**Elastic constant C33 and transverse speed of sound across crystals that contain arsenic**

This memo reports elastic constant C33 and transverse speed of sound for 15 crystals that contain arsenic. All values come from MACE-MPA-0 calculations in MACE.

```
crystal             C33 (GPa)  transverse speed of sound (km/s)
TaNbAsP (P3m1)          413.1                               3.3
Li2TaAsO6 (P4/m)        381.3                               4.3
Sr2VAsO6 (P4/mmm)       227.2                               3.8
AlB2AsP2 (P3m1)         214.5                               3.8
Al2Ga3As3N2 (R3m)       187.8                               2.5
Al6As3P2N (P31m)        165.4                               3.2
Ba2NbAsO6 (P4/mmm)      150.5                               3.2
In5AsP4 (R3m)           114.8                               2.4
ZnBeSi2As4 (I-42m)      111.0                               2.9
In4As3P (R3m)           100.0                               2.1
In7As6P (R3m)            97.0                               2.0
Ga2InAs2P (I-4m2)        96.3                               2.5
Ca4SbAs (I4mm)           91.3                               2.8
K2Ca2SbAs (P4mm)         38.5                               2.1
K5Sr2As3 (I4/mmm)        29.3                               2.0
```

At 413.1 GPa, the elastic constant C33 of TaNbAsP is the highest in the set. K5Sr2As3 has the lowest, 29.3 GPa. Crystals with a higher elastic constant C33 mostly have a higher transverse speed of sound as well. The trend fails for In5AsP4 against Ca4SbAs: In5AsP4 leads in elastic constant C33 (114.8 GPa against 91.3 GPa), but its transverse speed of sound is lower (2.4 km/s against 2.8 km/s). For the 3 crystals that contain oxygen, the elastic constant C33 averages 253.0 GPa. The rest average 138.2 GPa.